The volume per atom, density of states near the Fermi level, band gap and density in the following table were computed in VASP 6.6.1 with PBEsol, for 11 crystals that contain potassium.

| crystal | structure | volume per atom (Å³) | DOS within 0.2 eV of the Fermi level (states/eV per atom) | band gap (eV) | density (g/cm³) |
|---|---|---|---|---|---|
| KPdS6I | P312 | 26.65 | 0.628 | 0.000 | 3.22 |
| RbKCr2O3 | R-3m | 23.60 | 0.769 | 0.000 | 2.78 |
| KLaNbRuO6 | F-43m | 12.26 | 0.394 | 0.000 | 6.34 |
| CsK3 | P4/mmm | 79.90 | 0.898 | 0.000 | 1.30 |
| K2TaBiO6 | P4/mmm | 13.64 | 0.257 | 0.000 | 6.87 |
| KC2 | I4/mmm | 21.90 | 1.345 | 0.000 | 1.60 |
| KTiPBr2 | P-6m2 | 27.71 | 0.263 | 0.000 | 3.33 |
| KLaTa2O6 | Fm-3m | 12.89 | 0.286 | 0.000 | 8.19 |
| K2PdF4 | I4/mmm | 16.88 | 0.222 | 0.000 | 3.66 |
| K2PbBrF6 | Fm-3m | 21.82 | 0.794 | 0.000 | 3.65 |
| KLaCo2O6 | P4/mmm | 10.78 | 0.667 | 0.000 | 6.04 |

Looking down the columns, the crystals with the higher density usually have the smaller volume per atom. Compare KTiPBr2 and KC2: the density is higher for KTiPBr2 (3.33 g/cm³, against 1.60 g/cm³), but the volume per atom is larger (27.71 Å³, against 21.90 Å³). It might seem that KTiPBr2, with the larger volume per atom, should be less dense than KC2. It is denser, though, because its atoms are heavier on average, at 55.55 u compared with 21.04 u. The smallest volume per atom belongs to KLaCo2O6, at 10.78 Å³. The largest belongs to CsK3, at 79.90 Å³.

Keep in mind that these calculations say nothing about whether each crystal can actually be made. Some of them are known only on paper.